For 7 crystals of space group C2/m that contain oxygen, the band gaps were obtained from LDA calculations carried out in Quantum ESPRESSO 7.5, and the results are compiled below. The geometries used here were obtained from an earlier relaxation with PBEsol. The mean atomic mass column is determined by the formula of each crystal, not by the calculations.

```
crystal    mean atomic mass (u)  band gap (eV)
Sr2HfRuO6                    55            0.0
Ti3VO8                       27            0.0
HfTi3O8                      38            1.9
CaV2O6                       26            2.8
RbTaO3                       63            3.5
Y2Ge2O7                      40            4.0
Y2Si2O7                      31            4.7
```

The mean atomic masses are not ordered in any evident manner by the band gaps.